## Computed work function, net spin moment per atom and density of states near the Fermi level across films that contain aluminium

The table below lists the work function, net spin moment per atom and density of states near the Fermi level of 10 films that contain aluminium, all calculated with PBEsol in GPAW 26.7.0.

| crystal | crystal structure | film | work function (eV) | net moment per atom (μB) | DOS within 0.2 eV of the Fermi level (states/eV per atom) |
|---|---|---|---|---|---|
| Al3CoNiPt(010) | Amm2 | 6.2 Å | 4.921 | 0.008 | 0.5 |
| MnAlCdCu(110) | P4mm | 8.0 Å | 4.461 | 0.733 | 0.6 |
| MnAl(110) | P4/mmm | 15.5 Å | 4.622 | 1.173 | 0.7 |
| MnAlCoSn(110) | – | 8 Å, Sn at the surface | 4.351 | 0.549 | 0.7 |
| Mn2AlCu(110) | Pmmm | 8.6 Å | 4.660 | 1.448 | 0.8 |
| MnAlGaCo(110) | – | 8 Å, Ga at the surface | 4.805 | 0.732 | 0.8 |
| Mn2AlAu(110) | Pmmm | 6.7 Å | 4.682 | 1.717 | 0.8 |
| Al2CoCu3(11-20) | R-3m | 3.9 Å | 4.457 | 0.213 | 0.9 |
| AlFe(110) | CsCl type | 8.0 Å | 4.636 | 0.689 | 1.0 |
| AlCo2Pt(110) | – | 8 Å, Pt at the surface | 5.333 | 0.617 | 1.1 |

Looking at net spin moment per atom alone, Mn2AlAu(110) leads with 1.717 μB, and Al3CoNiPt(010) trails with 0.008 μB. Whatever connection there may be between work function and net spin moment per atom, it does not show up in these numbers. The 5 crystals that contain cobalt have a mean net spin moment per atom of 0.424 μB, the others one of 1.152 μB.